Mean nearest-neighbour distance and surface energy of films that contain sulfur

The following 8 films that contain sulfur were calculated with PET-OMAD-S+D3(BJ) in UPET 0.3.1, and the table reports their mean nearest-neighbour distance and surface energy.

\begin{tabular}{lrrrr}
\hline
crystal & crystal structure & film & mean nearest-neighbour distance (Å) & surface energy (J/m²) \\
\hline
BaCSNCl(010) & P2\_1/m & 9.2 Å & 1.9465 & 0.4 \\
Ag3PS4(100) & Pmn2\_1 & 7.5 Å & 2.1891 & 0.6 \\
TiCu4S4(001) & I-42m & 15.7 Å & 2.2559 & 0.7 \\
ZnS(10-10) & wurtzite & 13.1 Å & 2.2633 & 0.7 \\
CuInS2(110) & I-42d & 5.8 Å & 2.2647 & 0.8 \\
AgGaS2(110) & I-42d & 8.0 Å & 2.2853 & 0.7 \\
Ir2SbAsS2(001) & P2\_1 & 11.8 Å & 2.3523 & 1.9 \\
ReTeS(001) & F-43m & 10.0 Å & 2.4422 & 1.0 \\
\hline
\end{tabular}

Taken as a whole, the entries with a higher surface energy also show a larger mean nearest-neighbour distance in most cases. CuInS2(110) and AgGaS2(110) run counter to this tendency. CuInS2(110) has the higher surface energy of the two, 0.8 J/m² against 0.7 J/m², but a smaller mean nearest-neighbour distance, 2.2647 Å against 2.2853 Å.